# Table of longitudinal speed of sound and density for crystals of space group Ima2

For 6 crystals of space group Ima2, the longitudinal speed of sound and density were calculated with SevenNet-l3i5 using SevenNet, and the results are collected below.

| crystal | longitudinal speed of sound (km/s) | density (g/cm³) |
|---|---|---|
| LiGaSe2 | 3.5 | 4.1 |
| In2Pb2O5 | 3.6 | 7.9 |
| CoNiB | 6.9 | 8.2 |
| SrZnPt | 3.1 | 8.5 |
| FeSnPb | 3.3 | 10.1 |
| HfTaSi | 4.5 | 12.3 |

The density does not follow the longitudinal speed of sound in any clear way here. The density ranges from 4.1 g/cm³ for LiGaSe2 up to 12.3 g/cm³ for HfTaSi.